## Substitution energy, change in volume per atom and density of states near the Fermi level across lanthanum-doped crystals

Here we have 7 lanthanum-doped crystals. For each one, the substitution energy, change in volume per atom and density of states near the Fermi level were calculated with PBEsol in the unnamed code.

| crystal | crystal structure | defect | substitution energy (eV) | change in volume (%) | DOS within 0.4 eV of the Fermi level (states/eV per atom) |
|---|---|---|---|---|---|
| K2Ag8Te3Se3 | Pmm2 | La-doped, cell of 32 atoms | -1.944 | -2.60 | 0.22 |
| YC2 | I4/mmm | La-doped, cell of 24 atoms | 0.526 | 2.82 | 0.27 |
| ThCu2Si2 | I4/mmm | La-doped, cell of 25 atoms | -0.127 | 0.45 | 0.28 |
| CaCu2O3 | Pmmn | La-doped, cell of 48 atoms | -1.382 | 1.40 | 0.31 |
| SrPt3P | P4/nmm | La-doped, cell of 30 atoms | -1.115 | 0.15 | 0.42 |
| MoN | P6_3mc | La-doped, cell of 32 atoms | 2.412 | 4.23 | 0.46 |
| Pa3Sb4 | I-43d | La-doped, cell of 28 atoms | -1.345 | 1.19 | 2.09 |

La-doped MoN has the highest substitution energy here, 2.412 eV. La-doped K2Ag8Te3Se3 has the lowest, -1.944 eV. Put the change in volume per atom next to the substitution energy. Where the change in volume per atom is larger, the substitution energy is mostly higher as well. Compare La-doped CaCu2O3 with La-doped ThCu2Si2. The change in volume per atom is 1.40 % for La-doped CaCu2O3 and 0.45 % for La-doped ThCu2Si2. The substitution energy is -1.382 eV for La-doped CaCu2O3 and -0.127 eV for La-doped ThCu2Si2. So here the trend breaks, since the substitution energy of La-doped CaCu2O3 is lower.

The defects here are neutral. Their energies are for atoms exchanged with the pure elements.